For 18 crystals that contain thallium, the table shows volume per atom and density. These are results of PBE calculations run in VASP. Mean atomic mass is taken from the formula rather than calculated.

```
crystal             structure  volume per atom (Å³)  density (g/cm³)  mean atomic mass (u)
AlTlH4                   C2/c                12.012            5.423                  39.2
Ti6AlTlN2               Fm-3m                14.529            6.247                  54.7
LiMg2Tl               Heusler                21.359            5.052                  65.0
AlTlO2                  Fd-3m                16.506            6.624                  65.8
TlSnF3       cubic perovskite                20.936            6.029                  76.0
Cs2LaTlCl6              Fm-3m                40.688            3.354                  82.2
NbVTl6O8                 Amm2                21.939            7.087                  93.6
GaTlAsP                   R3m                26.129            6.037                  95.0
Na4Tl3Cu                P-4m2                25.344            6.295                  96.1
MgTlPtSi               P6_3mc                23.167            8.097                 113.0
TlPt2S3                 P-3m1                23.372            8.179                 115.1
Tl3Se2SN                   Cm                27.441            7.064                 116.7
Ga2TlSb3                I-4m2                32.833            5.977                 118.2
Ga2Tl2Te3Se              Fmm2                31.314            6.695                 126.2
La2Tl2Sb2O               Imm2                29.160            7.697                 135.2
TlCd3                    R-3m                25.393            8.855                 135.4
AlTl3                  P4/mmm                28.101            9.457                 160.0
TlTe                   I4/mcm                34.220            8.055                 166.0
```

The volume per atom ranges from 12.012 Å³ for AlTlH4 to 40.688 Å³ for Cs2LaTlCl6. A larger volume per atom tends to go with a higher mean atomic mass, though not in every case. Cs2LaTlCl6 goes against this. Its volume per atom is larger than that of TlCd3 (40.688 Å³ against 25.393 Å³), yet its mean atomic mass is lower (82.2 u against 135.4 u). Among the crystals, the 4 that contain aluminium average 17.787 Å³ in volume per atom. The others average 27.378 Å³.